This table gives the mean nearest-neighbour distance and formation energy of 15 crystals that contain gold. The values come from PET-OMat-S calculations run in UPET 0.3.1. The mean atomic mass was taken from the formula, not from the calculations.

| crystal | structure | mean nearest-neighbour distance (Å) | formation energy (eV/atom) | mean atomic mass (u) |
|---|---|---|---|---|
| ScAuSeS | R3m | 2.659 | -0.8810 | 88 |
| BaAu2Sn2 | P4/nmm | 2.972 | -0.6235 | 154 |
| BaAu2S2 | I4/mmm | 2.852 | -0.6108 | 119 |
| Al5Ga3Au4 | P-42m | 2.623 | -0.3660 | 94 |
| Ti4ZnAu | C2/m | 2.814 | -0.2816 | 76 |
| GaAuTe2 | I-42d | 2.716 | -0.2418 | 130 |
| Zn4CdAu2Pt | R-3m | 2.669 | -0.2309 | 120 |
| NaAu3 | Fm-3m | 2.904 | -0.1577 | 153 |
| AlAgAu4 | P-6m2 | 2.714 | -0.1472 | 154 |
| Au5Sn | R32 | 2.943 | -0.0635 | 184 |
| InAu4Sb | R3 | 2.865 | -0.0511 | 171 |
| Cu2AuSn | Amm2 | 2.705 | -0.0083 | 111 |
| AuSn2Sb2 | Aea2 | 2.936 | 0.0031 | 136 |
| InNi2Au2Pd2Ge | P3m1 | 2.611 | 0.0583 | 114 |
| Au2Ge | cubic Laves | 2.931 | 0.1899 | 156 |

The mean nearest-neighbour distance ranges from 2.611 Å for InNi2Au2Pd2Ge to 2.972 Å for BaAu2Sn2. Crystals with a higher mean atomic mass mostly have a larger mean nearest-neighbour distance as well. This is a tendency, and exceptions occur. Against the trend, the mean nearest-neighbour distance of Zn4CdAu2Pt is smaller than that of Ti4ZnAu, at 2.669 Å against 2.814 Å. This holds although the mean atomic mass of Zn4CdAu2Pt is higher, at 120 u against 76 u.